### A table of crystals of space group Cm and their formation energy and volume per atom

VASP was used to compute the formation energy and volume per atom of 8 crystals of space group Cm with PBE. The table collects the results.

\begin{tabular}{lrr}
\hline
crystal & formation energy (eV/atom) & volume per atom (Å³) \\
\hline
MgZnSi2O6 & -2.315 & 9.8 \\
IrRuW2O10 & -1.493 & 13.3 \\
Al2Ga2InN5 & -0.691 & 12.0 \\
Ti6TaVC4 & -0.639 & 13.1 \\
NbW2Si5Ge & -0.318 & 14.3 \\
Al2Ga3InN6 & -0.645 & 12.0 \\
Al2CuAg & -0.056 & 15.4 \\
Al3Ga2InN6 & -0.797 & 11.8 \\
\hline
\end{tabular}

As a rule, the volume per atom goes up with the formation energy. It is a tendency, not a law. Al2Ga3InN6 and IrRuW2O10 go against the trend. The formation energy is -0.645 eV/atom for Al2Ga3InN6 and -1.493 eV/atom for IrRuW2O10. But the volume per atom is 12.0 Å³ for Al2Ga3InN6 and 13.3 Å³ for IrRuW2O10, so it is smaller for Al2Ga3InN6. On average, the formation energy is -0.547 eV/atom for the 4 crystals that contain aluminium, and -1.191 eV/atom for the others.